Below are density of states near the Fermi level and substitution energy for 15 point defects in crystals that contain zirconium. Every value is a calculated result. The calculations used PBEsol and were run in VASP.

| crystal | crystal structure | defect | DOS within 0.4 eV of the Fermi level (states/eV per atom) | substitution energy (eV) |
|---|---|---|---|---|
| SrZrB4C4 | P4/m | Y-doped, cell of 40 atoms | 0.13 | -1.2 |
| ZrHfCN | R3m | Ti-doped, cell of 28 atoms | 0.25 | 0.4 |
| ZrMoN2 | P-6m2 | O-doped, cell of 36 atoms | 0.52 | -1.2 |
| ZrN | NiAs type | S-doped, cell of 36 atoms | 0.40 | 1.5 |
| ZrTaCN | P4/mmm | O-doped, cell of 32 atoms | 0.33 | -1.4 |
| Zr3Ti3SiGe2 | P-62m | Sb-doped, cell of 54 atoms | 0.71 | 0.2 |
| ZrHf | WC type | Mo-doped, cell of 36 atoms | 1.06 | 1.2 |
| Zr3Hf2NbN6 | P2/m | S-doped, cell of 24 atoms | 0.33 | 2.5 |
| Zr4HfN5 | R-3m | O-doped, cell of 30 atoms | 0.33 | -1.4 |
| ZrTi4N5 | I4/m | Mo-doped, cell of 40 atoms | 0.41 | 2.9 |
| ZrWCS | P-6m2 | Br-doped, cell of 32 atoms | 0.43 | 2.1 |
| Zr2HfN3 | P-3m1 | Ta-doped, cell of 24 atoms | 0.34 | 1.8 |
| Zr4Ni2N | Fd-3m | Sn-doped, cell of 28 atoms | 0.93 | -0.4 |
| Zr3TiN4 | P4/mmm | Cl-doped, cell of 32 atoms | 0.39 | 4.3 |
| Zr2TiN3 | P-3m1 | Ta-doped, cell of 24 atoms | 0.35 | 1.5 |

In this table, the density of states near the Fermi level and the substitution energy show no clear relation. Averaged over the 4 crystals that contain carbon, the density of states near the Fermi level is 0.29 states/eV per atom. Averaged over the others, it is 0.52 states/eV per atom. The defects are neutral. Their energies refer to atoms exchanged with the pure elements.